The table below lists the mean nearest-neighbour distance, work function and net spin moment per atom of 13 films with (0001) faces, all calculated with PBE in Quantum ESPRESSO.

| crystal | crystal structure | film | mean nearest-neighbour distance (Å) | work function (eV) | net moment per atom (μB) |
|---|---|---|---|---|---|
| FeCo2(0001) | – | 12 Å, Co at the surface | 2.50 | 4.93 | 2.0 |
| Ti9SnPb2(0001) | – | 7 Å, Pb at the surface | 2.87 | 4.11 | 0.5 |
| CoCu2(0001) | – | 13 Å, Cu at the surface | 2.52 | 4.90 | 0.5 |
| FeCoPt(0001) | – | 12 Å, Pt at the surface | 2.50 | 5.10 | 1.6 |
| Zr2Ti9Sn(0001) | – | 7 Å, Zr at the surface | 2.87 | 4.07 | 0.2 |
| NiRhIr(0001) | – | 13 Å, Rh at the surface | 2.57 | 5.20 | 0.4 |
| NiPdIr(0001) | – | 13 Å, Pd at the surface | 2.59 | 5.10 | 0.2 |
| Co(0001) | hcp | 17.8 Å | 2.46 | 4.97 | 1.7 |
| MgCoCu(0001) | – | 13 Å, Mg at the surface | 2.52 | 4.22 | 0.5 |
| Mg2MnAu(0001) | – | 8 Å, Mn at the surface | 2.71 | 3.66 | 1.1 |
| CoCuAg(0001) | – | 13 Å, Ag at the surface | 2.52 | 4.81 | 0.6 |
| Ti9In2Sn(0001) | – | 7 Å, In at the surface | 2.88 | 4.30 | 0.5 |
| Fe2O3(0001) | R-3c | 8.9 Å | 1.87 | 3.75 | 1.2 |

Net spin moment per atom and mean nearest-neighbour distance tend to move in opposite directions here. The crystals with a larger net spin moment per atom mostly show a smaller mean nearest-neighbour distance. Compare Ti9In2Sn(0001) and NiPdIr(0001): Ti9In2Sn(0001) has a net spin moment per atom of 0.5 μB and NiPdIr(0001) one of 0.2 μB, so Ti9In2Sn(0001) has the larger net spin moment per atom. Its mean nearest-neighbour distance is larger, though: 2.88 Å for Ti9In2Sn(0001), 2.59 Å for NiPdIr(0001). A further exception: Mg2MnAu(0001) has a larger net spin moment per atom than CoCu2(0001) (1.1 μB and 0.5 μB), and still its mean nearest-neighbour distance of 2.71 Å is larger than the 2.52 Å of CoCu2(0001). The 3 crystals that contain iron have a mean net spin moment per atom of 1.6 μB, the others one of 0.6 μB.